This table holds Poisson's ratio and bulk modulus for 7 crystals with the rock-salt structure that contain oxygen. The calculations used rigid-ion Morse as implemented in LAMMPS.

```
crystal	Poisson's ratio	bulk modulus (GPa)
NiO	0.25	193.4
ZnO	0.25	191.2
MgO	0.25	168.6
CoO	0.25	159.4
CaO	0.27	120.1
SrO	0.27	76.1
BaO	0.28	57.4
```

The bulk modulus is highest for NiO, with 193.4 GPa, and lowest for BaO, with 57.4 GPa. In most cases, the crystal with the higher Poisson's ratio has the lower bulk modulus. The series MgO 168.6 GPa, CaO 120.1 GPa, SrO 76.1 GPa, BaO 57.4 GPa shows the bulk modulus decreasing steadily down the group.